# Computed density of states near the Fermi level and work function for films with (100) faces

For 7 films with (100) faces, we calculate the density of states near the Fermi level and work function with optB86b-vdW, running the calculations in VASP 6.6.1, and collect the results in the table below. Before these calculations, r2SCAN relaxes the crystal structures.

| crystal | crystal structure | film | DOS within 0.2 eV of the Fermi level (states/eV per atom) | work function (eV) |
|---|---|---|---|---|
| Zr2Sb(100) | I4/mmm | 10.2 Å | 1.09 | 3.767 |
| Hf2In5(100) | P4/mbm | 15.3 Å | 0.76 | 3.962 |
| NbWGe4(100) | C2/m | 12.5 Å | 0.59 | 4.354 |
| ThNi2P2(100) | P4/nmm | 10.2 Å | 0.54 | 4.177 |
| Al5Ag(100) | C2/m | 14.0 Å | 0.39 | 4.156 |
| AlCuAg(100) | Imm2 | 9.1 Å | 0.39 | 4.473 |
| ThAgPO(100) | P4/nmm | 9.9 Å | 0.12 | 3.479 |

In these crystals, the density of states near the Fermi level does not follow the work function in any clear way. The 3 crystals that contain silver have a mean density of states near the Fermi level of 0.30 states/eV per atom, while the others average 0.74 states/eV per atom.